The following table gathers calculated minimum direct gaps for 11 crystals of space group R3m. The calculations were performed in CP2K at the revPBE+D3(BJ) level. All structures had been relaxed beforehand at the PBEsol level. It should be borne in mind that the mean atomic mass follows from the formula rather than from the calculations.

```
crystal     minimum direct gap (eV)  mean atomic mass (u)
SiC                           3.041                    20
NaGaTeS                       0.997                    63
LiGaTeS                       1.615                    59
Al4GaSbAs4                    0.711                    60
GaSb4N5                       0.515                    63
KGaTeS                        0.806                    67
Al4GaN5                       3.216                    25
GaAgO2                        1.242                    52
Ga5AsP4                       1.396                    55
GaAlAs2                       0.878                    62
Al5SbAs4                      0.791                    56
```

The extremes of minimum direct gap are found in Al4GaN5 (3.216 eV) and GaSb4N5 (0.515 eV). Taken as a whole, the table shows the mean atomic mass decreasing as the minimum direct gap increases, albeit not in every case. Compare NaGaTeS with Al5SbAs4. With 0.997 eV against 0.791 eV, NaGaTeS has a larger minimum direct gap, yet its mean atomic mass of 63 u is higher than the 56 u of Al5SbAs4. For the other crystals the mean minimum direct gap is 1.649 eV, while for the 3 that contain antimony it is 0.672 eV.

The calculations leave open whether every crystal considered here can be produced, and certain of them are known only as hypothetical structures.